## Lattice parameter c, band gap and volume per atom across crystals with the wurtzite structure

I ran TPSS calculations in VASP for 13 crystals with the wurtzite structure, and the table collects the resulting lattice parameter c, band gap and volume per atom. The mean atomic mass column comes from the chemical formula alone, not from the calculations.

| crystal | mean atomic mass (u) | c (Å) | band gap (eV) | volume per atom (Å³) |
|---|---|---|---|---|
| TaN | 97.48 | 6.16 | 0.00 | 13.1 |
| HfN | 96.25 | 5.61 | 0.00 | 14.7 |
| GeSn | 95.67 | 7.09 | 0.00 | 28.6 |
| InAs | 94.87 | 7.13 | 0.00 | 29.2 |
| SiSn | 73.40 | 7.03 | 0.20 | 27.7 |
| InP | 72.90 | 6.88 | 0.68 | 26.3 |
| CdS | 72.23 | 6.82 | 1.32 | 26.2 |
| CdO | 64.20 | 5.70 | 0.00 | 16.8 |
| MoN | 54.98 | 6.34 | 0.00 | 11.8 |
| GeC | 42.32 | 5.30 | 2.36 | 11.9 |
| GaN | 41.87 | 5.22 | 1.74 | 11.6 |
| CuO | 39.77 | 5.43 | 0.00 | 11.4 |
| VN | 32.47 | 5.53 | 0.00 | 10.7 |

- Looking at the volume per atom, the range runs from 10.7 Å³ for VN up to 29.2 Å³ for InAs.
- On the whole, the lattice parameter c rises along with the volume per atom: where the volume per atom is larger, the lattice parameter c is usually larger too.
- An example that does not fit is HfN against MoN: 14.7 Å³ against 11.8 Å³ in volume per atom, but 5.61 Å against 6.34 Å in lattice parameter c, so the lattice parameter c of HfN is smaller.
- Splitting the table helps here: the 5 crystals that contain nitrogen average 12.4 Å³ in volume per atom, the others 22.3 Å³.